### Calculated density, volume per atom and formation energy of crystals of space group I4/mcm

The table below lists the density, volume per atom and formation energy of 9 crystals of space group I4/mcm. All values were calculated with r2SCAN+rVV10 in the unnamed plane-wave code.

```
crystal  density (g/cm³)  volume per atom (Å³)  formation energy (eV/atom)
Al5Ir                5.5                  16.5                      −0.473
Nb2Ni                8.8                  15.5                      −0.173
HgPbS2               8.7                  22.6                      −0.377
PbSe2                7.6                  26.8                      −0.420
CoSn2                9.2                  17.8                       0.050
Pd2B                10.7                  11.6                      −0.099
Th2Cu               11.7                  25.0                      −0.088
Al5Ru                4.0                  16.4                      −0.332
MgPbS2               5.7                  21.6                      −1.064
```

Crystals with a higher density tend to have a higher formation energy as well. The tendency does not hold for PbSe2 and Al5Ru. Of the two, PbSe2 has the higher density, at 7.6 g/cm³ compared with 4.0 g/cm³. Its formation energy, however, is lower: −0.420 eV/atom compared with −0.332 eV/atom. The density ranges from 4.0 g/cm³ for Al5Ru to 11.7 g/cm³ for Th2Cu.